Crystals of four elements compared by formation energy, mean nearest-neighbour distance and minimum optical phonon frequency

Here are 7 crystals of four elements. Their formation energy, mean nearest-neighbour distance and minimum optical phonon frequency were calculated with MACE-MPA-0 in MACE. The mean atomic mass is not a computed result, it follows from the formula.

| crystal | formation energy (eV/atom) | mean nearest-neighbour distance (Å) | min. optical phonon at Γ (cm⁻¹) | mean atomic mass (u) |
|---|---|---|---|---|
| Lu2ScAlO6 (I4/m) | -3.431 | 1.976 | -236.6 | 52 |
| SrCaHf2O6 (I-42m) | -3.529 | 2.176 | -127.3 | 58 |
| VGeSnC (P3m1) | 0.606 | 2.217 | -25.6 | 64 |
| GaPb3PO7 (P6_3mc) | -1.731 | 1.825 | -165.2 | 70 |
| LiRePb2O6 (Fm-3m) | -1.604 | 2.112 | -164.4 | 70 |
| GaTlTeSe (P4mm) | -0.102 | 3.117 | -52.7 | 120 |
| Hf2Pt3Ir3B2 (P4mm) | -0.589 | 2.229 | -57.4 | 154 |

Where the minimum optical phonon frequency is higher, the mean nearest-neighbour distance is mostly larger as well. VGeSnC and GaTlTeSe go against this: VGeSnC has the higher minimum optical phonon frequency (-25.6 cm⁻¹ vs -52.7 cm⁻¹), yet its mean nearest-neighbour distance is smaller (2.217 Å vs 3.117 Å). For the 4 entries that contain oxygen, the minimum optical phonon frequency averages -173.4 cm⁻¹. The remaining ones average -45.2 cm⁻¹. The highest minimum optical phonon frequency belongs to VGeSnC (-25.6 cm⁻¹) and the lowest to Lu2ScAlO6 (-236.6 cm⁻¹). The table reports imaginary frequencies as negative numbers. Seeing one means the structure is not stable in this form. Not all of these crystals are known to be makeable, and some exist only as calculations. These results don't settle that.